### Calculated maximum zone-centre phonon frequency without LO shift, mean nearest-neighbour distance and density: crystals of three elements

The maximum zone-centre phonon frequency without LO shift, mean nearest-neighbour distance and density in the following table are calculated values. They were obtained with MACE-MPA-0 in MACE 0.3.16 for 17 crystals of three elements.

```
crystal             max. phonon at Γ, no LO shift (cm⁻¹)  mean nearest-neighbour distance (Å)  density (g/cm³)
SrInGe (Pnma)                                     136.23                                3.003            5.473
Ni3Ag3Sn2 (Pmm2)                                  186.96                                2.755            9.491
FeNi2Pt (Pmm2)                                    249.27                                2.548           12.206
CrAuS2 (P-3m1)                                    260.14                                2.520            7.456
Al2GaSb3 (P3m1)                                   285.06                                2.685            4.529
Sc2InP3 (P-6m2)                                   305.76                                2.677            4.147
GeSeS (I2_12_12_1)                                336.60                                2.304            3.776
Mg5Te4S (R3m)                                     341.57                                2.707            3.448
NbAl5Rh4 (P4/mmm)                                 361.97                                2.612            7.514
LiAgO (R3m)                                       519.85                                2.125            5.786
TaW2N3 (P-62c)                                    521.54                                2.183           16.108
TaGaN2 (P3m1)                                     601.29                                1.978            9.236
BaGeO3 (R-3m)                                     637.64                                2.126            6.264
DyGaO3 (R3c)                                      642.83                                2.021            7.962
CaBeO2 (I-42d)                                    679.96                                1.842            3.222
SrSnO3 (I4/mcm)                                   714.08                                2.186            6.159
Si3SO8 (C2)                                      1125.58                                1.607            2.344
```

The highest maximum zone-centre phonon frequency without LO shift in the table belongs to Si3SO8 and the lowest maximum zone-centre phonon frequency without LO shift to SrInGe. In most cases, the crystals whose mean nearest-neighbour distance is larger are those whose maximum zone-centre phonon frequency without LO shift is lower. Not every pair fits. Take Mg5Te4S (mean nearest-neighbour distance 2.707 Å, maximum zone-centre phonon frequency without LO shift 341.57 cm⁻¹) and FeNi2Pt (mean nearest-neighbour distance 2.548 Å, maximum zone-centre phonon frequency without LO shift 249.27 cm⁻¹): Mg5Te4S has the larger mean nearest-neighbour distance, yet its maximum zone-centre phonon frequency without LO shift is higher.